Using rSCAN in VASP 6.6.1, the ionisation energy, band gap and electron affinity were calculated for 10 films that contain selenium, and these values make up the table below. Before these calculations, the structures of the crystals had been relaxed with a different method, PBEsol.

| crystal | crystal structure | film | ionisation energy (eV) | band gap (eV) | electron affinity (eV) |
|---|---|---|---|---|---|
| ZnCd3Se4(010) | Cm | 6.3 Å | 6.139 | 2.3 | 3.9 |
| ZnHgSeS(11-20) | P3m1 | 4.0 Å | 6.025 | 2.2 | 3.8 |
| CdSe(10-10) | wurtzite | 7.5 Å | 5.970 | 1.7 | 4.3 |
| BiSbSe3(010) | Cc | 7.5 Å | 5.361 | 1.3 | 4.1 |
| Sb4Te3Se3(010) | C2/m | 4.2 Å | 5.311 | 1.6 | 3.7 |
| Hg3Te2Se(100) | I-4m2 | 9.1 Å | 5.213 | 0.7 | 4.5 |
| Ge4SnTe3Se2(010) | Cm | 8.2 Å | 4.827 | 0.7 | 4.1 |
| HgPb3Te3Se(010) | Amm2 | 6.1 Å | 4.683 | 0.7 | 4.0 |
| GeSnSb2Te3Se2(010) | Cm | 11.8 Å | 4.658 | 0.7 | 4.0 |
| ZrSe2(100) | Pca2_1 | 10.0 Å | 4.269 | 1.0 | 3.2 |

- The ionisation energy ranges from 4.269 eV for ZrSe2(100), which has the lowest ionisation energy, up to 6.139 eV for ZnCd3Se4(010), which has the highest ionisation energy.
- In most cases, the crystals with a larger band gap are also the ones whose ionisation energy is higher, so the two properties tend to rise together.
- An example that breaks the trend is ZrSe2(100), whose band gap of 1.0 eV is larger than the 0.7 eV of Hg3Te2Se(100), but whose ionisation energy of 4.269 eV is lower than the 5.213 eV of Hg3Te2Se(100).
- The mean ionisation energy of the other crystals is 5.553 eV, while the 5 that contain tellurium reach a mean of 4.938 eV.